# Results for tellurium vacancies, outward shift of the neighbours and maximum shift of a host atom

With PBE+D3(BJ) in VASP, the outward shift of the neighbours and maximum shift of a host atom were calculated for 14 tellurium vacancies. The results are listed in the table.

```
crystal    crystal structure                                                                              defect  mean outward shift of neighbours (Å)  max. shift of a host atom (Å)
WTeS                    P3m1                                          Te vacancy (site 3 of 4), cell of 35 atoms                                 −0.08                           0.10
Mo2TeSe2S             P2_1/m                                                        Te vacancy, cell of 23 atoms                                 −0.08                           0.10
BiSbTe2                 P3m1                                          Te vacancy (site 1 of 6), cell of 35 atoms                                 −0.13                           0.13
Bi5SbTe6                P3m1                                          Te vacancy (site 3 of 6), cell of 35 atoms                                 −0.16                           0.17
MnBi2Te4                R-3m                                         Te vacancy (next to 3 Bi), cell of 27 atoms                                 −0.20                           0.22
Sb2Te3                  R-3m  Te vacancy (3-fold site), −1% biaxial strain in the (0001) plane, cell of 34 atoms                                 −0.20                           0.22
Te                    P3_121                                                        Te vacancy, cell of 26 atoms                                 −0.21                           0.23
BiSbTe3                  R3m                                Te vacancy (next to 3 Bi and 3 Sb), cell of 34 atoms                                 −0.15                           0.23
ZrTe2              CdI2 type             Te vacancy, −0.75% biaxial strain in the (0001) plane, cell of 26 atoms                                  0.25                           0.25
BiSb3Te5S                 Cm                                          Te vacancy (site 3 of 5), cell of 29 atoms                                 −0.23                           0.25
TaNbTe2S2              P-6m2                                                        Te vacancy, cell of 23 atoms                                 −0.25                           0.28
Bi2SbTe3                P3m1                                          Te vacancy (site 3 of 6), cell of 35 atoms                                 −0.18                           0.30
NbWTe2S2                P3m1                                         Te vacancy (next to 3 Nb), cell of 23 atoms                                  0.13                           0.30
Nb2TeS3                 P3m1                                                        Te vacancy, cell of 23 atoms                                  0.12                           0.35
```

No clear tendency links the maximum shift of a host atom to the outward shift of the neighbours in these data. Averaged over the 6 crystals that contain antimony, the outward shift of the neighbours is −0.17 Å. Averaged over the others, it is −0.04 Å. At the top of the range in outward shift of the neighbours stands the Te vacancy in ZrTe2, with 0.25 Å. At the bottom stands the Te vacancy in TaNbTe2S2, with −0.25 Å.